Table of density, mean nearest-neighbour distance and minimum direct gap for crystals that contain hafnium

VASP was used with optB88-vdW to calculate density, mean nearest-neighbour distance and minimum direct gap. The calculations cover 17 crystals that contain hafnium. The table below gives the results. Mean atomic masses are taken from the chemical formulas. They are not outputs of the calculations.

```
crystal                    density (g/cm³)  mean atomic mass (u)  mean nearest-neighbour distance (Å)  minimum direct gap (eV)
HfAlAu (half-Heusler)               10.847                 134.1                               2.7148                     0.68
HfPtSi (half-Heusler)               11.738                 133.9                               2.6425                     2.09
HfSe2 (CdI2 type)                    7.321                 112.1                               2.6850                     1.42
HfSeS (P3m1)                         6.698                  96.5                               2.5961                     1.57
HfC (zinc blende)                    9.906                  95.3                               2.1807                     0.31
HfPbSO2 (P4/mmm)                     8.540                  89.9                               2.3341                     1.59
HfPbO3 (cubic perovskite)           10.189                  86.7                               2.2386                     2.52
HfS2 (Fd-3m)                         5.898                  80.9                               2.5528                     0.60
HfS2 (CdI2 type)                     5.993                  80.9                               2.5517                     1.85
Hf3SnO8 (P-43m)                      9.712                  65.2                               2.0696                     3.88
NaLaHf2O6 (P4/mmm)                   7.442                  61.5                               2.2036                     3.69
Hf3GeO8 (P-43m)                      9.498                  61.3                               1.9664                     4.37
Ba2HfTiO6 (P4/mmm)                   7.139                  59.7                               2.1908                     1.94
Hf3TiO8 (P-43m)                      9.137                  59.3                               2.0017                     3.41
HfTiS4 (P-3m1)                       4.693                  59.1                               2.4949                     0.45
HfSiO4 (I4_1/amd)                    6.882                  45.1                               1.7158                     5.74
Zr2HfTiO8 (P-42m)                    6.774                  44.7                               2.0024                     3.36
```

The mean nearest-neighbour distance is largest for HfAlAu (2.7148 Å) and smallest for HfSiO4 (1.7158 Å). In this table, a higher mean atomic mass tends to go with a larger mean nearest-neighbour distance. The tendency has exceptions. Compare HfC with HfTiS4. The mean atomic mass is 95.3 u for HfC and 59.1 u for HfTiS4, so it is higher for HfC. The mean nearest-neighbour distance is 2.1807 Å for HfC and 2.4949 Å for HfTiS4, which is smaller for HfC.